How crystals that contain indium compare in minimum optical phonon frequency, volume per atom and density

This table gathers 17 crystals that contain indium and gives the minimum optical phonon frequency, volume per atom and density of each, as MACE-MPA-0 predicts them in MACE 0.3.16.

\begin{tabular}{lrrr}
\hline
crystal & min. optical phonon at Γ (cm⁻¹) & volume per atom (Å³) & density (g/cm³) \\
\hline
AlIn5As5N (Pm) & -226.57 & 25.6 & 5.357 \\
InAuO (P4\_222) & -51.36 & 21.3 & 8.531 \\
In2PbO4 (Cc) & 15.00 & 19.5 & 6.108 \\
InPbSe2 (P4/mmm) & 31.80 & 28.1 & 7.081 \\
In2SeS (Pmn2\_1) & 34.96 & 27.0 & 5.232 \\
In4BiSb3 (P-43m) & 37.37 & 36.9 & 5.815 \\
AlIn5Pd3 (P3m1) & 39.68 & 21.8 & 7.788 \\
NbInPb2O6 (Amm2) & 44.84 & 15.2 & 7.856 \\
In7Cu4Sn (P-43m) & 52.70 & 22.1 & 7.378 \\
La2InCu (P4/mmm) & 56.62 & 27.5 & 6.881 \\
ZrIn3N4 (Pm-3m) & 79.09 & 13.1 & 7.767 \\
InBAsN (R3m) & 80.07 & 15.4 & 5.768 \\
ScInCdO4 (Imma) & 89.03 & 13.9 & 5.717 \\
In3Ni2 (P-3m1) & 97.11 & 18.3 & 8.396 \\
ScIn3N4 (P-43m) & 111.44 & 15.8 & 5.868 \\
YScIn2N4 (I-4m2) & 122.48 & 13.1 & 6.643 \\
Sc4InN5 (I4/m) & 163.08 & 11.7 & 5.177 \\
\hline
\end{tabular}

The highest density belongs to InAuO (8.531 g/cm³) and the lowest to Sc4InN5 (5.177 g/cm³). The minimum optical phonon frequency and the density show no clear relation in this table. The mean density reaches 5.851 g/cm³ in the 4 crystals that contain scandium and 6.920 g/cm³ in the remaining crystals. The minimum optical phonon frequency barely separates ZrIn3N4 (79.09 cm⁻¹) from InBAsN (80.07 cm⁻¹). The density does, with 7.767 g/cm³ against 5.768 g/cm³. Readers should treat any negative entry in the phonon table as an imaginary frequency. Its presence means that this arrangement of atoms is not a stable one. Calculations like these say nothing about whether each crystal can be made, and some of the crystals are purely theoretical.